The formation energy and density of states near the Fermi level below are computed values. We got them with PBE+D3(BJ) in VASP, for 9 crystals that contain selenium. The mean atomic mass is here for reference. It's fixed by the formula, not computed.

```
crystal    structure  formation energy (eV/atom)  DOS within 0.2 eV of the Fermi level (states/eV per atom)  mean atomic mass (u)
ZrSe2       I4_1/amd                     -1.1861                                                      0.089                 83.06
Pt2Se3S         P3m1                     -0.3908                                                      0.206                109.86
HfTiSe4         C2/m                     -1.2095                                                      0.206                 90.37
CuBiSe2         Pmmn                     -0.2006                                                      0.207                107.62
ZrSnSe4         C2/m                     -0.7935                                                      0.247                 87.64
NbWSeS3         P3m1                     -0.9545                                                      0.450                 75.32
ReSnSe2S2       P3m1                     -0.1469                                                      0.470                 87.83
Sn2TeSe3        P3m1                     -0.1465                                                      0.514                100.32
Ir2TeSe3        P3m1                      0.0534                                                      0.719                124.83
```

For the density of states near the Fermi level, the two ends are Ir2TeSe3 at 0.719 states/eV per atom and ZrSe2 at 0.089 states/eV per atom. Put the density of states near the Fermi level next to the formation energy. Mostly, when one goes up, so does the other. The trend isn't perfect. Compare NbWSeS3 with Pt2Se3S. Density of states near the Fermi level: 0.450 states/eV per atom and 0.206 states/eV per atom. Formation energy: -0.9545 eV/atom and -0.3908 eV/atom. So NbWSeS3 has the higher density of states near the Fermi level, but its formation energy is lower. HfTiSe4 and CuBiSe2 have nearly equal densities of states near the Fermi level, 0.206 states/eV per atom and 0.207 states/eV per atom. Their formation energies differ clearly, -1.2095 eV/atom and -0.2006 eV/atom.